**Data set on point defects in crystals that contain silver, with density of states near the Fermi level and outward shift of the neighbours**

The values below were calculated, not measured. They cover density of states near the Fermi level and outward shift of the neighbours for 9 point defects in crystals that contain silver and were obtained with PBE in the unnamed code.

```
crystal      crystal structure                                             defect  DOS within 0.4 eV of the Fermi level (states/eV per atom)  mean outward shift of neighbours (Å)
TiZn3AgP4                P-43m                 Ti-on-P antisite, cell of 36 atoms                                                      0.204                                 0.404
Cu8Ag3AuSn4                 Cm  Ag-on-Cu antisite (site 6 of 6), cell of 32 atoms                                                      0.301                                 0.044
AlCu3Ag3Sn                  Pm                       Al vacancy, cell of 31 atoms                                                      0.307                                 0.014
Ta2Ag                     Cmmm                Ta-on-Ag antisite, cell of 36 atoms                                                      0.921                                -0.006
BaAg2As2                I4/mmm                Ag-on-As antisite, cell of 25 atoms                                                      0.295                                -0.020
CuAg11Sn4                 Fmm2         Ag vacancy (site 4 of 5), cell of 31 atoms                                                      0.295                                -0.035
Ti6AgAu                  Fm-3m                       Ag vacancy, cell of 31 atoms                                                      1.653                                -0.045
CuAg5Sn2                  Pmm2         Ag vacancy (site 2 of 3), cell of 31 atoms                                                      0.296                                -0.050
Mg2ZnAg                Heusler                Zn-on-Mg antisite, cell of 32 atoms                                                      0.282                                -0.066
```

In this set, outward shift of the neighbours and density of states near the Fermi level appeared unrelated. In outward shift of the neighbours, the table spanned -0.066 Å (the Zn-on-Mg antisite in Mg2ZnAg) to 0.404 Å (the Ti-on-P antisite in TiZn3AgP4).